**Density of states near the Fermi level and work function in a set of films with (100) faces**

The table covers 11 films with (100) faces. Its columns give the density of states near the Fermi level and work function, computed with r2SCAN+rVV10 in the unnamed code. Before these calculations, each crystal structure had been relaxed with PBEsol.

```
crystal        crystal structure                     film  DOS within 0.2 eV of the Fermi level (states/eV per atom)  work function (eV)
TiNbO4(100)                I-4m2                    7.8 Å                                                        0.2                3.79
SrYCoO4(100)                I4mm                    9.2 Å                                                        0.2                3.31
VO2(100)                P4_2/mnm                    9.1 Å                                                        0.3                5.97
Co2NiSi6(100)             I4/mmm                    5.6 Å                                                        0.4                4.90
CaCo2P2(100)              I4/mmm                    7.6 Å                                                        0.5                4.19
CoNiSi2(100)                P2_1                    8.8 Å                                                        0.5                5.11
MgMnGe(100)               P4/nmm                    3.8 Å                                                        0.6                4.04
ThFe2SiC(100)               Cmcm                    3.9 Å                                                        0.8                4.06
Co4Pd3(100)                    –  10 Å, Pd at the surface                                                        0.8                4.61
Co4Pd2Pt(100)                  –  10 Å, Pt at the surface                                                        0.8                5.21
LaFeSi(100)               P4/nmm                    8.1 Å                                                        1.1                3.27
```

Sorting by density of states near the Fermi level does not sort by work function. In this set they seem unrelated. VO2(100) has the largest work function in the table, at 5.97 eV. LaFeSi(100) has the smallest work function, at 3.27 eV.